## Crystals of three elements: computed maximum atomic spin moments

The table below lists the maximum atomic spin moments of 16 crystals of three elements, calculated with r2SCAN in VASP. The structures used were not relaxed with the present method but had been relaxed earlier with PBEsol. No calculation is needed for the mean atomic mass, which is fixed by the formula of each crystal.

| crystal | max. spin moment of an atom (μB) | mean atomic mass (u) |
|---|---|---|
| CoNi2Pt (P2/m) | 1.98 | 92.8 |
| Fe2Ni5Pt (P4/mmm) | 3.24 | 75.0 |
| Fe6CoNi (Amm2) | 2.78 | 56.6 |
| ZnFeO2 (P4/mmm) | 3.22 | 38.3 |
| GdScFe4 (F-43m) | 6.52 | 70.9 |
| CoPtW6 (P4/mmm) | 1.30 | 169.6 |
| FePd6Sb (P4/mmm) | 3.58 | 102.0 |
| Fe2Ni9Pt (P4/mmm) | 3.11 | 69.6 |
| MnFePt2 (P4/mmm) | 3.83 | 125.2 |
| MnFe3B4 (Pm) | 2.27 | 33.2 |
| LaRu3Pb2 (P6/mmm) | 0.59 | 142.8 |
| BaMn2P2 (I4/mmm) | 1.87 | 61.8 |
| MnFeB2 (Pmc2_1) | 2.38 | 33.1 |
| CuRh2O4 (spinel) | 0.36 | 47.6 |
| CeAuSn (P6_3mc) | 0.96 | 151.9 |
| Co3Ni3Pt2 (C2/m) | 1.98 | 92.9 |

- In this set of crystals, mean atomic mass and maximum atomic spin moment do not appear to be related in any clear way.
- The 9 crystals that contain iron have a mean maximum atomic spin moment of 3.44 μB. For the remaining crystals it is 1.29 μB.
- In terms of maximum atomic spin moment, GdScFe4 comes out on top with 6.52 μB, and CuRh2O4 at the bottom with 0.36 μB.
- A pair with nearly identical mean atomic mass is GdScFe4 and Fe2Ni9Pt, at 70.9 u and 69.6 u. Their values of maximum atomic spin moment, 6.52 μB and 3.11 μB, are quite different.